# Computed substitution energy, distance to the site's neighbours and change in volume per atom for a set of germanium-doped crystals

What follows is a table of substitution energy, distance to the site's neighbours and change in volume per atom for 10 germanium-doped crystals, computed with UPET at the PET-OMAD-S level.

```
crystal   crystal structure                      defect  substitution energy (eV)  mean distance to neighbours (Å)  change in volume (%)
Ti2AlN             P6_3/mmc  Ge-doped, cell of 32 atoms                    −0.330                           2.8688                 −0.51
In3Sb2As              P-3m1  Ge-doped, cell of 24 atoms                     0.498                           2.8513                 −0.64
Al3Ni                  Pmmm  Ge-doped, cell of 32 atoms                     0.329                           2.7445                  0.28
Cu4SbAs                P4mm  Ge-doped, cell of 24 atoms                    −0.024                           2.6279                 −0.33
TiSi                   Pnma  Ge-doped, cell of 32 atoms                     0.391                           2.5875                  0.45
In4As3P               P-43m  Ge-doped, cell of 32 atoms                     1.079                           2.5820                  0.15
GaIn4As5                R3m  Ge-doped, cell of 30 atoms                     1.107                           2.5803                  0.11
Al3Rh2Ir               Cmmm  Ge-doped, cell of 24 atoms                     1.577                           2.5628                  0.40
Pt2Si                  P31m  Ge-doped, cell of 27 atoms                     1.025                           2.5543                  0.73
GaAs            zinc blende  Ge-doped, cell of 32 atoms                     0.963                           2.4059                  0.25
```

The distance to the site's neighbours ranges from 2.4059 Å for Ge-doped GaAs up to 2.8688 Å for Ge-doped Ti2AlN. As a rule, though not without exceptions, the crystals whose distance to the site's neighbours is larger are those whose substitution energy is lower. One departure from this trend is Ge-doped GaIn4As5: its distance to the site's neighbours of 2.5803 Å is larger than that of Ge-doped GaAs (2.4059 Å), yet its substitution energy, 1.107 eV, is higher than the 0.963 eV of Ge-doped GaAs. Ge-doped Ti2AlN and Ge-doped In3Sb2As have nearly the same distance to the site's neighbours, 2.8688 Å and 2.8513 Å, but clearly different substitution energies, −0.330 eV and 0.498 eV. Splitting the table into the 3 crystals that contain aluminium and all others gives mean distances to the site's neighbours of 2.7254 Å and 2.5985 Å, respectively.

Every defect is treated as neutral, and its energy is given for the exchange of atoms with the pure elements.